This table holds calculated minimum direct gaps for 9 crystals that contain nitrogen. The method was r2SCAN, and the program was Quantum ESPRESSO. Geometry relaxation was done separately, using PBEsol. Mean atomic mass comes from the formula, not from the calculations.

<table>
<tr><th>crystal</th><th>structure</th><th>minimum direct gap (eV)</th><th>mean atomic mass (u)</th></tr>
<tr><td>Cu4BrN</td><td>P-43m</td><td>1.0</td><td>58.0</td></tr>
<tr><td>YAl4N5</td><td>R-3m</td><td>1.7</td><td>26.7</td></tr>
<tr><td>Hf2SN2</td><td>P6_3/mmc</td><td>2.2</td><td>83.4</td></tr>
<tr><td>Sc4N3F3</td><td>C2</td><td>2.5</td><td>27.9</td></tr>
<tr><td>YSc3Al2N6</td><td>Cm</td><td>2.9</td><td>30.1</td></tr>
<tr><td>NaNO3</td><td>R-3c</td><td>3.8</td><td>17.0</td></tr>
<tr><td>LiNO3</td><td>R-3c</td><td>3.9</td><td>13.8</td></tr>
<tr><td>AlB5N6</td><td>P3m1</td><td>5.2</td><td>13.8</td></tr>
<tr><td>AlN</td><td>rock salt</td><td>6.3</td><td>20.5</td></tr>
</table>

In most cases, where the minimum direct gap is larger, the mean atomic mass is lower. Compare YSc3Al2N6 and YAl4N5. YSc3Al2N6 has the larger minimum direct gap, 2.9 eV against 1.7 eV. Its mean atomic mass, 30.1 u, is still higher than the 26.7 u of YAl4N5.

One more exception concerns AlN and LiNO3. The minimum direct gap is 6.3 eV for AlN and 3.9 eV for LiNO3, so it is larger for AlN. The mean atomic mass is 20.5 u for AlN and 13.8 u for LiNO3. So AlN has the higher mean atomic mass here as well. The minimum direct gap spans from 1.0 eV for Cu4BrN to 6.3 eV for AlN.